Overview of band gap and mean nearest-neighbour distance for crystals that contain aluminium

The table below lists the band gap and mean nearest-neighbour distance of 8 crystals that contain aluminium, all calculated with TPSS in VASP 6.6.1.

```
crystal      structure  band gap (eV)  mean nearest-neighbour distance (Å)
Al2NiRu         P4/mmm           0.00                                 2.54
AlSb       zinc blende           1.32                                 2.69
AlPN2            P-4m2           0.00                                 1.92
Ga3AlAs4         P-43m           0.83                                 2.47
Nb3Al            Pm-3n           0.00                                 2.66
Al4GaInN6           Pm           1.98                                 1.92
VAlFe2         Heusler           0.00                                 2.45
Al3Ge2          P4/mbm           0.00                                 2.72
```

In this table the mean nearest-neighbour distance and the band gap do not seem to be related in any clear way. For Ga3AlAs4 and VAlFe2 the mean nearest-neighbour distance is nearly the same (2.47 Å vs. 2.45 Å), but the band gap differs noticeably (0.83 eV vs. 0.00 eV).